Using CP2K with PBE+D3, we computed the lattice parameter a, density and band gap of 16 crystals with the rock-salt structure. The table gives the values. The mean atomic mass was not a result of the calculations. It follows from the formula.

\begin{tabular}{lrrrr}
\hline
crystal & a (Å) & mean atomic mass (u) & density (g/cm³) & band gap (eV) \\
\hline
BP & 4.29 & 20.89 & 3.53 & 0.000 \\
LuN & 4.72 & 94.49 & 11.92 & 0.000 \\
CdO & 4.77 & 64.20 & 7.85 & 0.000 \\
AgF & 5.01 & 63.43 & 6.72 & 0.000 \\
MgS & 5.20 & 28.18 & 2.67 & 2.770 \\
LaN & 5.29 & 76.46 & 6.86 & 0.000 \\
AgCl & 5.54 & 71.66 & 5.58 & 0.816 \\
LuSe & 5.60 & 126.97 & 9.59 & 0.000 \\
NaCl & 5.68 & 29.22 & 2.12 & 4.989 \\
InAs & 5.72 & 94.87 & 6.75 & 0.000 \\
AgBr & 5.77 & 93.89 & 6.48 & 0.562 \\
LiI & 5.96 & 66.92 & 4.20 & 4.349 \\
SrS & 6.05 & 59.84 & 3.60 & 2.854 \\
AgI & 6.11 & 117.39 & 6.82 & 0.598 \\
CsF & 6.12 & 75.95 & 4.40 & 5.242 \\
BaSe & 6.66 & 108.15 & 4.87 & 2.103 \\
\hline
\end{tabular}

The lattice parameter a was largest for BaSe (6.66 Å) and smallest for BP (4.29 Å). There was a general trend in the table for the lattice parameter a to be larger when the band gap was larger. MgS and InAs went against the tendency. The band gap was larger for MgS (2.770 eV) than for InAs (0.000 eV), while the lattice parameter a of MgS (5.20 Å) was smaller than that of InAs (5.72 Å). The lattice parameter a rose steadily along AgF 5.01 Å, AgCl 5.54 Å, AgBr 5.77 Å, AgI 6.11 Å, a series in which one element was replaced by the next one down its group.